**Maximum shift of a host atom, defect formation energy and outward shift of the neighbours for a set of point defects in crystals that contain magnesium**

This table holds the maximum shift of a host atom, defect formation energy and outward shift of the neighbours of 9 point defects in crystals that contain magnesium. All values were computed in UPET 0.3.1 at the PET-MAD-S 1.6 level.

```json
[
  {"crystal": "Mg5ZnCdSe7", "crystal structure": "Imm2", "defect": "Se vacancy (site 2 of 7), cell of 27 atoms", "max. shift of a host atom (Å)": 1.052, "defect formation energy (eV)": 3.5, "mean outward shift of neighbours (Å)": -0.249},
  {"crystal": "LiMg2Pt", "crystal structure": "R-3m", "defect": "Mg-on-Pt antisite, +2% biaxial strain in the (111) plane, cell of 32 atoms", "max. shift of a host atom (Å)": 0.181, "defect formation energy (eV)": 2.9, "mean outward shift of neighbours (Å)": 0.166},
  {"crystal": "MgTe", "crystal structure": "rock salt", "defect": "Te vacancy, cell of 53 atoms", "max. shift of a host atom (Å)": 0.291, "defect formation energy (eV)": 2.4, "mean outward shift of neighbours (Å)": 0.291},
  {"crystal": "MgAg3", "crystal structure": "I4/mmm", "defect": "Ag vacancy (site 2 of 2), cell of 31 atoms", "max. shift of a host atom (Å)": 0.098, "defect formation energy (eV)": 0.8, "mean outward shift of neighbours (Å)": -0.041},
  {"crystal": "Mg5In", "crystal structure": "P-62m", "defect": "Mg vacancy (next to 2 In and 10 Mg), cell of 35 atoms", "max. shift of a host atom (Å)": 0.089, "defect formation energy (eV)": 0.8, "mean outward shift of neighbours (Å)": -0.036},
  {"crystal": "MgSc", "crystal structure": "CsCl type", "defect": "Mg-on-Sc antisite, cell of 32 atoms", "max. shift of a host atom (Å)": 0.033, "defect formation energy (eV)": 0.1, "mean outward shift of neighbours (Å)": -0.033},
  {"crystal": "MgCu4Sn", "crystal structure": "F-43m", "defect": "Mg-on-Sn antisite, cell of 24 atoms", "max. shift of a host atom (Å)": 0.051, "defect formation energy (eV)": -0.2, "mean outward shift of neighbours (Å)": -0.021},
  {"crystal": "Mg3Cu3As4", "crystal structure": "P-43m", "defect": "Mg-on-Cu antisite, cell of 40 atoms", "max. shift of a host atom (Å)": 0.331, "defect formation energy (eV)": -0.8, "mean outward shift of neighbours (Å)": 0.131},
  {"crystal": "Mg2SiSnN4", "crystal structure": "Ama2", "defect": "Si-on-Sn antisite, cell of 32 atoms", "max. shift of a host atom (Å)": 0.286, "defect formation energy (eV)": -2.6, "mean outward shift of neighbours (Å)": -0.261}
]
```

Knowing the outward shift of the neighbours of a crystal in this set says little about its defect formation energy. The outward shift of the neighbours is largest for the Te vacancy in MgTe (0.291 Å) and smallest for the Si-on-Sn antisite in Mg2SiSnN4 (-0.261 Å).

All defects here are neutral. Their energies refer to atoms exchanged with the pure elements.